For 11 films that contain aluminium, the table gives band gap and ionisation energy. The values come from LDA calculations run in CP2K. The structures used here had earlier been relaxed with PBEsol.

| crystal | crystal structure | film | band gap (eV) | ionisation energy (eV) |
|---|---|---|---|---|
| YScAlN3(11-20) | P3m1 | 9.5 Å | 0.860 | 3.469 |
| Sc3AlInN5(110) | I4mm | 4.4 Å | 0.680 | 4.128 |
| Al3InBi3As(010) | Cm | 8.9 Å | 0.688 | 4.778 |
| GaAlN2(11-20) | R-3m | 8.8 Å | 0.467 | 4.949 |
| AlGa2InSb4(11-20) | P3m1 | 6.6 Å | 0.458 | 5.082 |
| Al2Ga2InSb5(11-20) | R3m | 4.4 Å | 1.167 | 5.103 |
| Al6As5P(010) | Cm | 18.0 Å | 0.946 | 5.437 |
| Al2Ga2InP5(100) | I-4m2 | 7.8 Å | 1.043 | 5.481 |
| AlGa2N3(11-20) | P3m1 | 4.7 Å | 1.316 | 5.717 |
| Y2ScAlO6(11-20) | R-3 | 10.9 Å | 3.651 | 6.359 |
| Al2Ga2SiO8(001) | C2/m | 7.4 Å | 1.558 | 7.011 |

Crystals with a higher ionisation energy mostly have a larger band gap as well. The trend does not hold for AlGa2InSb4(11-20) and YScAlN3(11-20). Although the ionisation energy of AlGa2InSb4(11-20) is higher (5.082 eV versus 3.469 eV), its band gap is smaller (0.458 eV versus 0.860 eV). The mean ionisation energy is 4.566 eV among the 4 crystals that contain nitrogen and 5.607 eV among the others. The highest ionisation energy in the table belongs to Al2Ga2SiO8(001), at 7.011 eV, and the lowest to YScAlN3(11-20), at 3.469 eV.